8 crystals that contain hafnium were calculated with LDA in SIESTA 5.4.2. The table gives their longitudinal speed of sound, density of states near the Fermi level and elastic constant C44.

<table>
<tr><th>crystal</th><th>structure</th><th>longitudinal speed of sound (km/s)</th><th>DOS within 0.2 eV of the Fermi level (states/eV per atom)</th><th>C44 (GPa)</th></tr>
<tr><td>HfNbC2</td><td>P4/mmm</td><td>7.474</td><td>0.3</td><td>190</td></tr>
<tr><td>Hf3TaC4</td><td>Pm-3m</td><td>6.532</td><td>0.2</td><td>195</td></tr>
<tr><td>HfC</td><td>rock salt</td><td>6.375</td><td>0.1</td><td>181</td></tr>
<tr><td>HfN</td><td>NiAs type</td><td>6.118</td><td>0.2</td><td>140</td></tr>
<tr><td>HfRu</td><td>CsCl type</td><td>5.118</td><td>0.2</td><td>89</td></tr>
<tr><td>HfTaSi2</td><td>P4/mmm</td><td>4.880</td><td>0.5</td><td>28</td></tr>
<tr><td>Sc3Hf</td><td>P-6m2</td><td>4.632</td><td>1.7</td><td>36</td></tr>
<tr><td>HfCu</td><td>CsCl type</td><td>4.119</td><td>1.3</td><td>60</td></tr>
</table>

The elastic constant C44 and the density of states near the Fermi level tend to move in opposite directions across the table. Compare HfNbC2 with HfN: elastic constant C44 190 GPa and 140 GPa, density of states near the Fermi level 0.3 states/eV per atom and 0.2 states/eV per atom. Here the higher elastic constant C44 comes with the higher density of states near the Fermi level. The same holds for Hf3TaC4 and HfC. With 195 GPa, Hf3TaC4 has a higher elastic constant C44 than HfC at 181 GPa, but its density of states near the Fermi level of 0.2 states/eV per atom is higher than the value of 0.1 states/eV per atom found for HfC. For the remaining entries the mean density of states near the Fermi level is 0.8 states/eV per atom, against 0.2 states/eV per atom for the 3 that contain carbon.